### Calculated values of mean nearest-neighbour distance and surface energy for films with (110) faces that contain nitrogen

This table holds calculated values, not measured ones: the mean nearest-neighbour distance and surface energy of 10 films with (110) faces that contain nitrogen, obtained with PET-OMat-S in UPET.

```
crystal        crystal structure   film  mean nearest-neighbour distance (Å)  surface energy (J/m²)
TaNbN2(110)               Cmc2_1  8.2 Å                                2.150                  2.613
Ta2CN(110)                Cmc2_1  4.1 Å                                2.104                  2.456
AlN(110)             zinc blende  6.2 Å                                1.833                  2.255
Nb2CrWN2(110)               P4mm  6.5 Å                                2.066                  1.844
ZrTi2CN2(110)               I4mm  6.5 Å                                2.115                  1.218
HfTiN2(110)               P4/mmm  4.3 Å                                2.120                  1.159
Y2Sc3N5(110)              I4/mmm  7.1 Å                                2.238                  0.971
GdYN2(110)                P4/mmm  7.3 Å                                2.385                  0.927
YInN2(110)                P4/mmm  9.5 Å                                2.344                  0.782
Ca2AuN(110)                 Cmcm  3.4 Å                                2.339                  0.735
```

The mean nearest-neighbour distance ranges from 1.833 Å for AlN(110) to 2.385 Å for GdYN2(110). Crystals with a higher surface energy mostly have a smaller mean nearest-neighbour distance. The tendency does not hold for TaNbN2(110) and Nb2CrWN2(110). The surface energy of TaNbN2(110) is 2.613 J/m² and that of Nb2CrWN2(110) is 1.844 J/m², but the mean nearest-neighbour distance of TaNbN2(110), 2.150 Å, is larger than the 2.066 Å of Nb2CrWN2(110).